### Calculated volume per atom and density for crystals of space group P-4m2

For 10 crystals of space group P-4m2, the volume per atom and density given below were obtained from PBE calculations performed in VASP. Unlike the other quantities, the mean atomic mass is obtained from the formula rather than from the calculations.

```
crystal,volume per atom (Å³),density (g/cm³),mean atomic mass (u)
Ga5InP6,21.75,4.13,54.1
Ta4H3,12.75,13.53,103.8
GaBi2O3,18.51,8.01,89.3
Na16H,35.62,1.01,21.7
Li,20.21,0.57,6.9
W2C3,10.36,12.94,80.7
Ca2O,27.49,1.94,32.1
P,26.84,1.92,31.0
BaTa3O2,18.65,10.57,118.7
GaAlP2,20.86,3.16,39.7
```

In most cases, the density is lower where the volume per atom is larger. Comparing Ca2O with Li gives a counterexample. The volume per atom of Ca2O (27.49 Å³) exceeds that of Li (20.21 Å³), while the density of Ca2O (1.94 g/cm³) is higher than that of Li (0.57 g/cm³). Density equals the mean atomic mass divided by the volume per atom. For Ca2O the larger volume per atom is more than offset by heavier atoms, 32.1 u against 6.9 u for Li, so Ca2O is the denser of the two. With 35.62 Å³, Na16H shows the largest volume per atom of the crystals listed, whereas W2C3 shows the smallest volume per atom, 10.36 Å³.